Table of product of resistivity and mean free path, density and Drude plasma energy for crystals of three elements

The product of resistivity and mean free path, density and Drude plasma energy were calculated for 7 crystals of three elements. The method is PBE. The program is VASP 6.6.1.

```
crystal   structure  resistivity × mean free path (×10⁻¹⁶ Ω m²)  density (g/cm³)  Drude plasma energy (eV)
ZrTi2N3       P-3m1                                       7.673             6.06                       6.8
CoCu2Pt        Cmmm                                       7.568            12.24                       5.6
AlCo2Ni        Pmmm                                       8.077             7.41                       4.8
WMoN            R3m                                      10.713            13.34                       4.5
TlNi2S2      I4/mmm                                      11.578             6.85                       3.8
In2SbN          R3m                                      23.327             6.11                       3.7
LaFe2Ge2     I4/mmm                                      16.282             7.56                       3.2
```

In this table, the product of resistivity and mean free path does not follow the density in any clear way. ZrTi2N3 and In2SbN are close in density (6.06 g/cm³ and 6.11 g/cm³). They are far apart in product of resistivity and mean free path (7.673 ×10⁻¹⁶ Ω m² and 23.327 ×10⁻¹⁶ Ω m²). The density is highest for WMoN (13.34 g/cm³) and lowest for ZrTi2N3 (6.06 g/cm³).